Computed volume per atom, density and band gap for a set of crystals that contain bromine

The following table reports calculated volume per atom, density and band gap for 10 crystals that contain bromine. The calculations were made with GFN1-xTB, and tblite 0.8.0 was used throughout. The values of mean atomic mass are taken from the formula of each crystal and were not calculated.

| crystal | volume per atom (Å³) | mean atomic mass (u) | density (g/cm³) | band gap (eV) |
|---|---|---|---|---|
| AgBr (CsCl type) | 22.7 | 93.9 | 6.88 | 1.1 |
| Ag2IBr (Imma) | 27.0 | 105.6 | 6.49 | 1.6 |
| CuAg3Br4 (Pm-3m) | 23.9 | 88.3 | 6.13 | 1.6 |
| Ag2BrCl (Imma) | 23.5 | 82.8 | 5.86 | 1.6 |
| Ag2BrCl (P4/mmm) | 23.5 | 82.8 | 5.84 | 1.6 |
| LiAg3Br4 (C2/m) | 23.5 | 81.3 | 5.75 | 2.0 |
| Cu2IBr (Pmc2_1) | 27.2 | 83.5 | 5.10 | 2.4 |
| CuAgBr2 (P3m1) | 27.7 | 82.8 | 4.96 | 2.1 |
| CuAgBr2 (P-4m2) | 27.8 | 82.8 | 4.95 | 2.1 |
| Ag2BrCl (P3m1) | 29.6 | 82.8 | 4.64 | 2.5 |

As a rule, the density and the band gap move in opposite directions in this table, although individual crystals may depart from this. An exception is found in Cu2IBr and CuAgBr2 (P-4m2). The density of Cu2IBr is higher (5.10 g/cm³ against 4.95 g/cm³), but its band gap, at 2.4 eV, is larger than that of CuAgBr2 (P-4m2), at 2.1 eV. At the upper end of the range in band gap stands Ag2BrCl (P3m1), with 2.5 eV. At the lower end stands AgBr, with 1.1 eV.